Computed density of states near the Fermi level and surface energy in films with (001) faces

The following table gives the density of states near the Fermi level and surface energy of 7 films with (001) faces. Every value in it was calculated with PBEsol in GPAW.

\begin{tabular}{lrrrr}
\hline
crystal & crystal structure & film & DOS within 0.2 eV of the Fermi level (states/eV per atom) & surface energy (J/m²) \\
\hline
NbSi2(001) & I4/mmm & 12.3 Å & 0.360 & 1.976 \\
Au(001) & fcc & 8.2 Å & 0.281 & 1.169 \\
W(001) & Pm-3n & 8.2 Å & 0.821 & 3.691 \\
Ti3CN2(001) & I4/mmm & 19.1 Å & 0.344 & 1.333 \\
Ni2Mo(001) & Immm & 3.8 Å & 2.159 & 3.030 \\
ZrPt(001) & Cmcm & 12.8 Å & 0.721 & 2.123 \\
Co(001) & Fd-3m & 7.5 Å & 1.197 & 2.818 \\
\hline
\end{tabular}

On the whole, crystals with a higher surface energy also have a higher density of states near the Fermi level, though the rule is not strict. Compare W(001) and Ni2Mo(001). The surface energy is 3.691 J/m² for W(001) and 3.030 J/m² for Ni2Mo(001), the density of states near the Fermi level 0.821 states/eV per atom and 2.159 states/eV per atom. Here the crystal with the higher surface energy has the lower density of states near the Fermi level, contrary to the trend. I find the highest surface energy for W(001), at 3.691 J/m², and the lowest for Au(001), at 1.169 J/m².